What follows is a table of electron affinity and ionisation energy for 8 films that contain oxygen, computed with PBE0@PBE in GPAW. Before these calculations, the structures were relaxed with r2SCAN, which is a different method from the one used for the values here.

| crystal | crystal structure | film | electron affinity (eV) | ionisation energy (eV) |
|---|---|---|---|---|
| Cs2O(11-20) | R-3m | 10.3 Å | 0.940 | 3.693 |
| Li5AlO4(010) | Pmmn | 6.4 Å | 1.194 | 6.456 |
| MgO(001) | rock salt | 12.6 Å | 0.961 | 6.889 |
| HfMoN2O2(110) | C2/m | 11.2 Å | 3.627 | 7.049 |
| InHO2(100) | Pmn2_1 | 8.3 Å | 4.039 | 7.886 |
| YAlO3(11-20) | R-3c | 10.5 Å | 1.656 | 8.191 |
| SnSiO4(010) | P2_12_12 | 7.4 Å | 4.532 | 8.741 |
| YNbO4(001) | P2/c | 7.9 Å | 2.410 | 8.761 |

SnSiO4(010) has the largest electron affinity in the table, at 4.532 eV. The smallest electron affinity belongs to Cs2O(11-20), at 0.940 eV. There is a tendency for a larger electron affinity to go with a higher ionisation energy. It is a tendency, not a strict rule. The tendency does not hold for HfMoN2O2(110) and YAlO3(11-20). Although HfMoN2O2(110) has a larger electron affinity (3.627 eV against 1.656 eV), its ionisation energy (7.049 eV) is lower than that of YAlO3(11-20) (8.191 eV). InHO2(100) and YNbO4(001) go against the trend as well. The electron affinity of InHO2(100) is larger (4.039 eV compared with 2.410 eV), but its ionisation energy (7.886 eV) is lower than that of YNbO4(001) (8.761 eV).